Crystals of space group C222 compared by effective electron mass and band gap

This entry covers 10 crystals of space group C222. Their effective electron mass and band gap come from PBE calculations run in CP2K. All calculations start from structures that had already been relaxed with PBEsol. Keep in mind that the mean atomic mass comes straight from the formula, not from the calculations.

| crystal | electron mass (mₑ) | band gap (eV) | mean atomic mass (u) |
|---|---|---|---|
| Si2Ge3Sn | 0.14 | 0.319 | 65 |
| Sn9Pb3O16 | 0.26 | 0.349 | 69 |
| Ge2SnO6 | 0.39 | 2.647 | 40 |
| Si2CO6 | 0.55 | 5.847 | 18 |
| HfSi2O6 | 0.58 | 4.994 | 37 |
| ZrHf2O6 | 0.62 | 4.570 | 60 |
| Hf2GeO6 | 0.63 | 4.448 | 58 |
| ZrTi3O8 | 0.64 | 2.208 | 30 |
| ZrSi4GeO12 | 0.71 | 4.668 | 26 |
| Zr2HfSiO8 | 0.88 | 3.555 | 43 |

Si2CO6 has the largest band gap in the table, at 5.847 eV, and Si2Ge3Sn the smallest, at 0.319 eV. The mean atomic mass mostly falls as the band gap rises.

ZrHf2O6 and ZrTi3O8 go against this: ZrHf2O6 has a band gap of 4.570 eV and ZrTi3O8 one of 2.208 eV, but the mean atomic mass is 60 u for ZrHf2O6 and 30 u for ZrTi3O8, so that of ZrHf2O6 is higher. Likewise, Hf2GeO6 does not follow the pattern relative to Ge2SnO6. Its band gap is larger (4.448 eV, compared with 2.647 eV for Ge2SnO6), and yet its mean atomic mass of 58 u is higher than the value of 40 u for Ge2SnO6.

As a rule, PBE gives band gaps that are somewhat smaller than the measured ones.